**Films with (010) faces: calculated work function and density of states near the Fermi level**

This table holds the work function and density of states near the Fermi level that I calculated for 9 films with (010) faces. The calculations were done with LDA in GPAW 26.7.0. Before these calculations, I had relaxed the crystal structures with PBEsol.

```
crystal,crystal structure,film,work function (eV),DOS within 0.2 eV of the Fermi level (states/eV per atom)
Nb2AsP(010),Imm2,5.1 Å,4.66,0.942
Ti3MoCN(010),Imm2,6.3 Å,3.80,0.666
Co4SiGe(010),P2_1/m,3.7 Å,4.63,1.306
NiAs2(010),Pnnm,14.4 Å,5.08,0.427
Nb2WMo(010),Cmmm,6.8 Å,4.92,1.087
Al3Cu(010),C2/m,5.6 Å,4.49,0.396
TiSi2(010),Fddd,4.1 Å,4.62,0.748
CuAuSb(010),Pmm2,10.5 Å,4.76,0.339
ZrHfIn2(010),P2_1/m,10.2 Å,4.11,0.790
```

The work function and the density of states near the Fermi level do not appear to be related in any clear way here. The largest value of work function in this set, 5.08 eV, is that of NiAs2(010). The smallest, 3.80 eV, is that of Ti3MoCN(010).